Listed here are 8 point defects in crystals that contain bismuth together with their maximum gap near the Fermi level and maximum shift of a host atom, each obtained from an r2SCAN+D4 calculation in the unnamed code.

| crystal | crystal structure | defect | max. gap near the Fermi level (eV) | max. shift of a host atom (Å) |
|---|---|---|---|---|
| Bi2SeO5 | Aem2 | O interstitial, cell of 33 atoms | 3.40 | 0.5 |
| Ba2BiSbCl2O4 | Amm2 | Cl vacancy (21-fold site), cell of 29 atoms | 2.45 | 0.0 |
| KBiS2 | R-3m | Cu interstitial, cell of 29 atoms | 1.61 | 0.2 |
| RbBiTe2 | P6_3/mmc | Rb interstitial, cell of 33 atoms | 1.35 | 0.9 |
| BiSb3Te4S2 | R3m | Bi-on-Te antisite (site 3 of 4), cell of 30 atoms | 0.92 | 0.3 |
| SiBiTe3 | – | Si-on-Bi antisite, sheet, cell of 30 atoms | 0.88 | 0.3 |
| Bi2Te3 | – | Te vacancy (3-fold site), sheet, cell of 34 atoms | 0.71 | 0.2 |
| Al2In2BiP3 | Pm | Bi-on-In antisite (next to 1 Bi and 3 P), cell of 32 atoms | 0.48 | 0.3 |

No crystal here exceeds the O interstitial in Bi2SeO5 in maximum gap near the Fermi level, and none falls below the Bi-on-In antisite in Al2In2BiP3, whose value of 0.48 eV compares with 3.40 eV for the O interstitial in Bi2SeO5. No consistent pattern links the maximum gap near the Fermi level to the maximum shift of a host atom among these crystals. A mean maximum gap near the Fermi level of 0.97 eV is found for the 4 crystals that contain tellurium, compared with 1.99 eV for all other entries.